**Surface energy and mean nearest-neighbour distance of films that contain titanium**

Values: surface energy and mean nearest-neighbour distance of 11 films that contain titanium, obtained from PET-OMat-S calculations run in UPET 0.3.1.

```
crystal         crystal structure    film  surface energy (J/m²)  mean nearest-neighbour distance (Å)
TiVO4(100)                  I-4m2   5.7 Å                   0.62                                 1.86
Ti3NbN4(100)               I4/mmm   4.3 Å                   1.06                                 2.09
TiAl(100)                  P4/nmm   5.6 Å                   1.42                                 2.72
TiNbAl2Ru(110)               I4mm   8.7 Å                   1.71                                 2.61
ZrTiSi2(010)               Pmc2_1   5.1 Å                   2.13                                 2.52
TiMo2(010)                 P2_1/m   8.8 Å                   2.37                                 2.61
Ti2N(001)                  rutile   4.5 Å                   2.57                                 1.96
Ti2CrN3(001)                 Immm   4.4 Å                   2.57                                 2.05
TiB(001)                     Pnma   6.9 Å                   2.92                                 2.00
Ti2CN(010)                   C2/m   4.5 Å                   3.26                                 2.08
TiW4(100)                    C2/m  19.2 Å                   3.35                                 2.67
```

Here mean nearest-neighbour distance and surface energy vary without a clear connection. The mean nearest-neighbour distance hardly separates Ti3NbN4(100) (2.09 Å) from Ti2CN(010) (2.08 Å), but the surface energy does: 1.06 J/m² against 3.26 J/m².